## Table of density and minimum direct gap for crystals of three elements

The density and minimum direct gap of 15 crystals of three elements are given in the table. All of them were obtained from calculations with r2SCAN in VASP 6.6.1.

| crystal | density (g/cm³) | minimum direct gap (eV) |
|---|---|---|
| In3AsP2 (Pmm2) | 5.00 | 0.66 |
| Zn3HgTe4 (P3m1) | 6.23 | 0.82 |
| ZnIn2Se4 (spinel) | 5.81 | 0.85 |
| Y2AlN3 (C2/m) | 5.25 | 1.06 |
| Ag3PS4 (Pmn2_1) | 4.70 | 1.59 |
| TiCoBi (half-Heusler) | 9.77 | 1.74 |
| Ba2NF (P-3m1) | 5.76 | 1.88 |
| ZrTiO4 (Pmma) | 4.35 | 2.64 |
| In2Ge2O7 (C2/m) | 5.64 | 2.68 |
| CaSnO3 (R3m) | 5.22 | 3.35 |
| Ca3V2O8 (C2/m) | 3.44 | 3.99 |
| AlB3N4 (P-43m) | 3.43 | 4.16 |
| YAlO3 (R32) | 4.79 | 4.94 |
| Na2SiO3 (Cmc2_1) | 2.66 | 4.96 |
| SrBrCl (Cmmm) | 3.09 | 5.49 |

Of the crystals in the table, TiCoBi has the highest density (9.77 g/cm³) and Na2SiO3 the lowest density (2.66 g/cm³). As a rough guide, the crystals whose density is higher are mostly the ones whose minimum direct gap is smaller. The tendency does not hold for TiCoBi and In3AsP2. Although TiCoBi has a higher density (9.77 g/cm³ against 5.00 g/cm³), its minimum direct gap (1.74 eV) is larger than that of In3AsP2 (0.66 eV). In2Ge2O7 and Ag3PS4 go against the trend as well. The density of In2Ge2O7 is higher (5.64 g/cm³ compared with 4.70 g/cm³), but its minimum direct gap (2.68 eV) is larger than that of Ag3PS4 (1.59 eV). Ag3PS4 and YAlO3 have nearly the same density (4.70 g/cm³ and 4.79 g/cm³), but their minimum direct gap differs clearly: 1.59 eV against 4.94 eV.